Below are 9 crystals that contain silicon with their density and volume per atom, all calculated with MACE-MPA-0 using MACE.

```
crystal	structure	density (g/cm³)	volume per atom (Å³)
K2La2Si3O10	I4/mmm	4.906	11.95
Au4SiGeSb4	Amm2	9.395	24.31
ZrFe6Si5Ge	P-6m2	6.508	12.55
TaPdSi	P-62m	11.678	14.95
Si3Ge13	Cm	4.666	22.88
Ta2Nb2SiN2	I-4m2	10.313	13.89
Fe2Si	P6_3/mmc	6.939	11.15
HfSiO4	P6_3mc	3.197	23.42
TiMoSi4	Cmme	5.221	13.58
```

Au4SiGeSb4 has the largest volume per atom in the table, 24.31 Å³. Fe2Si has the smallest volume per atom, 11.15 Å³. In this table, density and volume per atom show no clear relation. Recall: density = mean atomic mass / volume per atom, and with u and Å³ the factor 1.6605 converts the ratio to g/cm³. Those that contain germanium, 3 in all, average 19.91 Å³ in volume per atom. The remaining crystals average 14.82 Å³.